# Results for point defects in crystals that contain chlorine, maximum atomic spin moment and gap between filled and empty levels

Calculated maximum atomic spin moment and gap between filled and empty levels are given for 7 point defects in crystals that contain chlorine. The calculations were done with LDA in SIESTA. For the structures, an earlier relaxation with PBE+D3(BJ) was used.

```
crystal,crystal structure,defect,max. spin moment of an atom (μB),gap between filled and empty levels (eV)
MgCl2,R-3m,"Mg vacancy, +2% biaxial strain in the (0001) plane, cell of 35 atoms",0.281,0.00
HfNCl,R-3m,"25% O, +1.6% biaxial strain in the (0001) plane",0.414,0.00
Mg3Cl5F,P3m1,"Cl interstitial, cell of 37 atoms",0.488,0.59
CaMgCl4,C2/m,"Se-doped, cell of 36 atoms",0.702,0.26
HfCl4,P2/c,"Se-doped, cell of 30 atoms",0.722,0.54
HfTiCl8,P2,"Cl vacancy (site 3 of 4), cell of 29 atoms",0.786,0.04
ZrHfN2Cl2,R3m,"Zr interstitial, cell of 25 atoms",1.216,0.00
```

In this table, no clear relation is seen between maximum atomic spin moment and gap between filled and empty levels.